For 14 crystals that contain yttrium, the effective electron mass and band gap below were calculated with LDA in CP2K. The structures had been relaxed beforehand with a different method, PBE. The formula alone fixes the mean atomic mass, so it is not a result of the calculations.

```
crystal            mean atomic mass (u)  electron mass (mₑ)  band gap (eV)
LaYAl2O6 (R32)                       38                1.56            4.5
YAl3B2N6 (P3m1)                      23                1.54            2.2
LaYBr3Cl3 (P-6)                      72                1.14            3.4
YScInN3 (P3m1)                       48                0.46            1.1
YAlO3 (R32)                          33                0.46            4.0
Y3Sc2InN6 (Cm)                       46                0.31            0.5
YSc2AlIn2N6 (Cm)                     43                0.31            1.6
Y4ScInN6 (Cm)                        50                0.28            0.5
Y2Al3GaN6 (Cm)                       34                0.26            1.9
YGa2N3 (P-3m1)                       45                0.26            0.9
Y2Sc3In3N8 (Cmm2)                    48                0.25            1.2
YAl3In4N8 (Cm)                       46                0.15            0.9
YScIn2N4 (C2)                        52                0.12            0.7
YIn2N3 (P-3m1)                       60                0.11            0.7
```

Crystals with a larger effective electron mass mostly have a larger band gap. Y3Sc2InN6 breaks this tendency: its effective electron mass is larger than that of Y2Sc3In3N8 (0.31 mₑ against 0.25 mₑ), yet its band gap is smaller (0.5 eV against 1.2 eV). With almost equal effective electron mass, 1.56 mₑ for LaYAl2O6 and 1.54 mₑ for YAl3B2N6, the two still differ clearly in band gap, 4.5 eV against 2.2 eV. For the 11 crystals that contain nitrogen, the mean band gap is 1.1 eV. For the rest it is 4.0 eV.